Crystals that contain phosphorus compared by volume per atom and density

The table lists the volume per atom and density of 7 crystals that contain phosphorus, calculated with PBE in the unnamed code. Mean atomic mass is set by the formula alone and is not a calculated quantity.

| crystal | mean atomic mass (u) | volume per atom (Å³) | density (g/cm³) |
|---|---|---|---|
| B2P3 (Pm-3m) | 22.9 | 12.9 | 2.96 |
| IrP (I4mm) | 111.6 | 15.0 | 12.38 |
| ReP2 (P6/mmm) | 82.7 | 15.2 | 9.05 |
| Si2P3 (P-3m1) | 29.8 | 16.1 | 3.07 |
| Al3P2 (P4/mmm) | 28.6 | 17.0 | 2.79 |
| AlP2 (I4/mmm) | 29.6 | 19.0 | 2.59 |
| Si4PI (P6/mmm) | 45.0 | 40.7 | 1.84 |

In this set, the volume per atom is largest for Si4PI (40.7 Å³) and smallest for B2P3 (12.9 Å³). As the density rises, the volume per atom mostly drops, though not in every case. Despite a density of 9.05 g/cm³, higher than the 2.96 g/cm³ of B2P3, ReP2 has a volume per atom of 15.2 Å³, which is larger than the 12.9 Å³ of B2P3. For ReP2 the larger volume per atom is outweighed by heavier atoms, 82.7 u on average against 22.9 u for B2P3, so ReP2 ends up the denser of the two.